Using ABINIT and PBE+D2, the band gaps were calculated for 6 crystals of four elements, as listed in the table below. Before these calculations, all structures had been relaxed with PBE+D3(BJ). The column for the mean atomic mass is taken from the formula rather than from the calculations. Whether all of these crystals can be made is not something these calculations show. A few of them exist only on paper.

```
crystal,band gap (eV),mean atomic mass (u)
ScAsTe2Se (R3m),0.23,90.8
AsPTe2Se (R3m),0.29,88.0
Ga4TeSe2S (P3m1),0.59,74.6
Na4SrTe2F2 (P4/mmm),0.69,52.5
Na4SrSe2F2 (P4/mmm),1.41,41.7
Na4SrS2F2 (P4/mmm),1.77,31.3
```

The order by band gap is the exact reverse of the order by mean atomic mass for every crystal in the table.